Below are the density of states near the Fermi level and change in volume per atom of 11 point defects in crystals that contain oxygen. All values were calculated with r2SCAN in VASP.

```
crystal  crystal structure                      defect  DOS within 0.4 eV of the Fermi level (states/eV per atom)  change in volume (%)
RuO2                rutile                      25% Bi                                                      0.610                10.214
Zr3O                  R-3c  Cl-doped, cell of 32 atoms                                                      0.579                 2.421
CuO               P4_2/mmc                     6.25% N                                                      0.534                -0.391
NbO                  Pm-3m                     16.7% W                                                      0.456                -1.146
BaReO3    cubic perovskite                    14.3% Bi                                                      0.453                 4.579
BaMoO3    cubic perovskite                     16.7% N                                                      0.347                -0.085
KNb4O5F             P4/mmm                       10% B                                                      0.297                 1.765
Y3TiO6               P-62m                     5.56% P                                                      0.294                 3.433
BaBiO3                C2/m                     8.33% C                                                      0.151                -0.083
CaCd3O4             P4/mmm                    16.7% Sb                                                      0.113                 4.752
CdO              rock salt  Br-doped, cell of 32 atoms                                                      0.038                 5.452
```

The values showed no evident connection between density of states near the Fermi level and change in volume per atom. The lowest density of states near the Fermi level in the table belonged to Br-doped CdO (0.038 states/eV per atom), the highest to RuO2 with 25% Bi (0.610 states/eV per atom).